The table below lists the density of states near the Fermi level, change in volume per atom, distance to the site's neighbours and substitution energy of 6 magnesium-doped crystals, as calculated with BEEF-vdW in VASP 6.6.1.

```
crystal	crystal structure	defect	DOS within 0.4 eV of the Fermi level (states/eV per atom)	change in volume (%)	mean distance to neighbours (Å)	substitution energy (eV)
CoSi2	fluorite	Mg-doped, cell of 24 atoms	0.4	2.32	2.44	1.3
AlNi	CsCl type	Mg-doped, cell of 32 atoms	0.4	2.45	2.65	2.0
InNi3Sn2	P6/mmm	Mg-doped, cell of 36 atoms	0.5	-0.35	2.68	-0.1
Rh	fcc	Mg-doped, cell of 27 atoms	1.5	0.49	2.73	-0.7
CaNbPd6	P4/mmm	Mg-doped, cell of 32 atoms	0.4	-1.39	2.89	0.2
Ta	bcc	Mg-doped, cell of 32 atoms	1.3	0.12	2.91	1.2
```

The change in volume per atom and the distance to the site's neighbours move in opposite directions in most cases, though not in every pair of crystals. Mg-doped AlNi departs from this trend. Its change in volume per atom is larger than that of Mg-doped CoSi2 (2.45 % against 2.32 %), yet its distance to the site's neighbours is larger (2.65 Å against 2.44 Å). Only neutral defects are treated here, and their energies are referenced to the pure elements with which atoms are exchanged.